Calculated band gaps are given for 9 crystals of space group Imm2, using G0W0@PBEsol as implemented in VASP. Prior to these calculations, the geometries were relaxed using PBE. The formula alone determines the mean atomic mass listed in the table.

```
crystal,mean atomic mass (u),band gap (eV)
Al2InAs3,65.59,1.6
GaIn2AsP2,72.71,0.9
Ga3As2P,65.00,1.4
ScAlGaN3,30.61,3.0
AlB2N3,15.10,4.5
AlGa2Sb3,88.62,0.8
Al2GaAsP2,43.43,2.1
Ga2InP3,57.86,1.7
Ga2InN3,49.38,1.2
```

The largest band gap in the table belongs to AlB2N3 (4.5 eV), the smallest to AlGa2Sb3 (0.8 eV). In general, mean atomic mass falls as band gap rises in this set. An exception is Al2InAs3, whose band gap of 1.6 eV exceeds that of Ga2InN3 (1.2 eV), yet whose mean atomic mass (65.59 u) is higher than that of Ga2InN3 (49.38 u). A mean band gap of 2.9 eV is found for the 3 crystals that contain nitrogen. The remaining crystals average 1.4 eV.